This table holds the calculated bulk modulus, effective hole mass, Young's modulus and formation energy of 16 crystals that contain cadmium. The calculations were done in the unnamed code at the PBEsol level.

```
crystal      structure  bulk modulus (GPa)  hole mass (mₑ)  Young's modulus (GPa)  formation energy (eV/atom)
Cd2SiGeAsP3         P1                  74            0.19                     94                       −0.13
Cd2SiGeN4          I-4                 174            1.05                    209                       −0.36
Zn5Cd2Te7          R3m                  47            0.23                     52                       −0.38
ZnCd2Te3        Cmc2_1                  44            0.18                     44                       −0.38
ZnCd3Te2S2        Cmm2                  52            0.18                     47                       −0.49
Mg2BeCd2Te5        R3m                  41            0.28                     38                       −0.50
GaCd2AgSeS3         Cm                  63            0.31                     51                       −0.56
Zn2CdHgS4           Pm                  67            0.26                     62                       −0.59
Cd6SeS5           P31m                  60            0.29                     46                       −0.63
Zn2Cd2SeS3         R3m                  65            0.29                     61                       −0.68
Mg3CdTe4            Pm                  37            0.42                     32                       −0.71
MgCdSeS             Cm                  54            0.43                     43                       −0.96
Zn3CdS2O2         Amm2                  86            0.36                     66                       −1.00
Mg2Zn2CdS5        Imm2                  66            0.58                     61                       −1.02
CdSnO3             R3c                 164            2.07                    189                       −1.48
ZrCdO3             R3c                 175            2.28                    178                       −2.49
```

On the whole, a larger effective hole mass tends to come with a lower formation energy. Cd2SiGeN4 and Cd6SeS5 go against this tendency. With an effective hole mass of 1.05 mₑ, Cd2SiGeN4 is above Cd6SeS5 (0.29 mₑ), while the formation energy of Cd2SiGeN4, −0.36 eV/atom, is higher than that of Cd6SeS5, −0.63 eV/atom. If you take only the 3 crystals that contain oxygen, the mean formation energy is −1.66 eV/atom, compared with −0.57 eV/atom for the rest.

A calculation of this kind doesn't tell us whether a crystal can be made. Some of the crystals listed here exist only on paper.